The table covers 12 crystals of space group I4_1/amd. Each row gives elastic constant C12, elastic constant C33 and volume per atom as calculated with PET-OMat-S, using UPET.

```
crystal   C12 (GPa)  C33 (GPa)  volume per atom (Å³)
BaLi4N2          12        131                  15.2
YScN2            87        344                  13.2
WB              229        534                  10.5
LiBiTe2          12         53                  30.2
ZrHfN2          117        502                  11.9
Si2Ge            22        131                  21.4
Co3Ni2Pt        121        247                  11.7
NiPd            171        238                  13.2
VPbO4            31        182                  14.7
MnB             200        499                   8.3
Si2Sn            26        100                  25.1
SrAg2S2          15        103                  24.5
```

The volume per atom is largest for LiBiTe2, at 30.2 Å³, and smallest for MnB, at 8.3 Å³. The volume per atom and the elastic constant C33 mostly run against each other. A larger volume per atom usually comes with a lower elastic constant C33. Against this tendency, YScN2 has a larger volume per atom than Co3Ni2Pt (13.2 Å³ against 11.7 Å³) and yet a higher elastic constant C33 (344 GPa against 247 GPa). The volume per atom hardly separates ZrHfN2 (11.9 Å³) from Co3Ni2Pt (11.7 Å³), while the elastic constant C33 does: 502 GPa for ZrHfN2, 247 GPa for Co3Ni2Pt.